A comparison of electron affinity, minimum direct gap and ionisation energy in films that contain chlorine

This table reports calculated electron affinity, minimum direct gap and ionisation energy for 8 films that contain chlorine. All values come from SCAN calculations performed in VASP. The crystal structures used in these calculations had previously been relaxed with PBE.

| crystal | crystal structure | film | electron affinity (eV) | minimum direct gap (eV) | ionisation energy (eV) |
|---|---|---|---|---|---|
| CsNaCl2(11-20) | R-3m | 4.4 Å | 0.9 | 5.304 | 6.2 |
| BaBrCl(100) | P4/nmm | 7.4 Å | 2.2 | 5.303 | 7.4 |
| KCl(110) | rock salt | 13.5 Å | 1.1 | 5.059 | 6.1 |
| CsCl(110) | rock salt | 22.5 Å | 0.9 | 4.849 | 5.8 |
| RbNaICl(110) | P4mm | 9.7 Å | 1.5 | 4.592 | 6.0 |
| Rb2TiCl6(111) | Fm-3m | 17.7 Å | 4.5 | 2.537 | 7.1 |
| Cs6IClO2(11-20) | P-6m2 | 12.2 Å | 0.7 | 1.424 | 2.1 |
| Cd2P3Cl(001) | C2/c | 11.3 Å | 5.1 | 0.334 | 5.3 |

A positive relation between minimum direct gap and ionisation energy is apparent. Crystals whose minimum direct gap is larger generally have a higher ionisation energy, though not in every case. One departure from the trend concerns KCl(110) and Rb2TiCl6(111). With 5.059 eV against 2.537 eV, KCl(110) has the larger minimum direct gap, but its ionisation energy (6.1 eV) is lower than that of Rb2TiCl6(111) (7.1 eV). With a minimum direct gap of 5.304 eV, CsNaCl2(11-20) stands at the top of the set. Cd2P3Cl(001) stands at the bottom, with 0.334 eV.